This table collects calculated mean nearest-neighbour distance, formation energy and lattice parameter b for 9 crystals of space group Cm that contain tellurium, obtained with PBE+D3 as implemented in SIESTA 5.4.2. The mean atomic mass is not a result of the calculations but follows directly from the formula.

```
crystal        mean nearest-neighbour distance (Å)  formation energy (eV/atom)  mean atomic mass (u)  b (Å)
Mg3HgTeS3                                   2.5205                      -1.084                  62.2   4.25
Zn3HgTeS3                                   2.4257                      -0.553                  77.6   3.99
In3Sb3Te2SeS6                               2.7231                      -0.447                  82.4   4.01
In3Sb3Te4SeS4                               2.7759                      -0.378                  95.2   4.09
Zn3Cd5Te8                                   2.7312                      -0.323                 111.2   4.52
Cd4Hg3Te6Se                                 2.7833                      -0.294                 135.4   4.61
BiSbTe2Se                                   3.0195                      -0.255                 133.0   4.33
In3Sb3Te8Se                                 2.9594                      -0.255                 120.6   4.33
BiSbTe2S                                    2.9562                      -0.249                 123.6   4.28
```

For lattice parameter b, the extremes are Cd4Hg3Te6Se with 4.61 Å and Zn3HgTeS3 with 3.99 Å. On the whole, the mean atomic mass follows the lattice parameter b, with a larger lattice parameter b usually accompanied by a higher mean atomic mass. For Mg3HgTeS3 and In3Sb3Te2SeS6, the tendency is reversed. Although Mg3HgTeS3 has the larger lattice parameter b (4.25 Å against 4.01 Å), its mean atomic mass of 62.2 u is lower than that of In3Sb3Te2SeS6, 82.4 u. The 5 crystals that contain sulfur have a mean lattice parameter b of 4.12 Å, while the others average 4.45 Å.